## Calculation record: surface energy and mean nearest-neighbour distance of films with (11-20) faces

Listed below are 9 films with (11-20) faces with their surface energy and mean nearest-neighbour distance, calculated in LAMMPS 22 Jul 2025 at the EAM level.

```
crystal       crystal structure   film  surface energy (J/m²)  mean nearest-neighbour distance (Å)
Re(11-20)                   hcp  5.5 Å                    2.9                               2.6605
Cu(11-20)                   hcp  6.4 Å                    2.1                               2.5127
AlNi(11-20)                P3m1  8.2 Å                    1.6                               2.4483
AlCu(11-20)             WC type  4.1 Å                    1.5                               2.5039
Al2Cu(11-20)          CdI2 type  4.3 Å                    1.3                               2.5221
Al3Ni(11-20)               R-3m  8.4 Å                    1.3                               2.5407
Al7Ni(11-20)              P-6m2  7.1 Å                    1.1                               2.6633
Al(11-20)                   hcp  8.5 Å                    0.8                               2.6847
MgAl(11-20)                R-3m  9.2 Å                    0.7                               2.8846
```

Of all entries, Re(11-20) has the highest surface energy (2.9 J/m²) and MgAl(11-20) the lowest surface energy (0.7 J/m²). Across the table, the mean nearest-neighbour distance mostly decreases as the surface energy increases. The tendency does not hold for Re(11-20) compared with AlCu(11-20). Although the surface energy of Re(11-20) is higher, at 2.9 J/m² against 1.5 J/m², its mean nearest-neighbour distance of 2.6605 Å is larger than the 2.5039 Å of AlCu(11-20).